Change in volume per atom, distance to the site's neighbours and maximum gap near the Fermi level of point defects in crystals that contain silicon

The table lists the change in volume per atom, distance to the site's neighbours and maximum gap near the Fermi level of 7 point defects in crystals that contain silicon, calculated with PBEsol in GPAW.

| crystal | crystal structure | defect | change in volume (%) | mean distance to neighbours (Å) | max. gap near the Fermi level (eV) |
|---|---|---|---|---|---|
| Si3N4 | I-43d | 12.5% C | 2.236 | 1.821 | 2.6 |
| SnSiO4 | Cmmm | 6.25% F, +1% biaxial strain in the (001) plane | 4.222 | 1.989 | 1.3 |
| Si | diamond | 1.85% Al | 0.557 | 2.416 | 0.4 |
| Sr2Si | Pnma | 12.5% P | -0.891 | 3.360 | 0.3 |
| Si2Ge5 | C2/m | 5% Sb | 2.104 | 2.621 | 0.3 |
| SiGe2 | Imma | Al-doped, cell of 30 atoms | 0.305 | 2.452 | 0.3 |
| Si5Ge3 | Pm | 5% As | 0.288 | 2.468 | 0.2 |

Of all entries, SnSiO4 with 6.25% F has the largest change in volume per atom (4.222 %) and Sr2Si with 12.5% P the smallest (-0.891 %). As a rule, where the maximum gap near the Fermi level is larger, the change in volume per atom is larger too. Compare Si3N4 with 12.5% C with SnSiO4 with 6.25% F: maximum gap near the Fermi level 2.6 eV against 1.3 eV, change in volume per atom 2.236 % against 4.222 %. The maximum gap near the Fermi level of Si3N4 with 12.5% C is larger, and still its change in volume per atom is smaller.